Crystals of two elements: band gaps

For 12 crystals of two elements I calculated the band gaps with AM05, using SIESTA, and collected the results in the table below. The mean atomic mass isn't a calculated result. It follows directly from the chemical formula.

```
crystal,structure,mean atomic mass (u),band gap (eV)
LiF,rock salt,13,8.9
LiCl,rock salt,21,6.5
KF,rock salt,29,6.1
Li2Se,antifluorite,31,3.1
GaP,wurtzite,50,1.3
GaP,zinc blende,50,1.6
SrCl2,fluorite,53,5.5
CdS,wurtzite,72,1.4
InP,wurtzite,73,0.7
LaP,rock salt,85,0.0
GaSb,zinc blende,96,0.1
SnSb,R-3m,120,0.0
```

If you take the 3 entries that contain lithium, their band gap averages 6.2 eV. For the others the average is 1.9 eV. On the whole, band gap and mean atomic mass move in opposite directions here. Where the band gap is larger, the mean atomic mass is usually lower. Compare SrCl2 with GaP (wurtzite). Although SrCl2 has the larger band gap, 5.5 eV against 1.3 eV, its mean atomic mass of 53 u is higher than that of GaP (wurtzite), 50 u.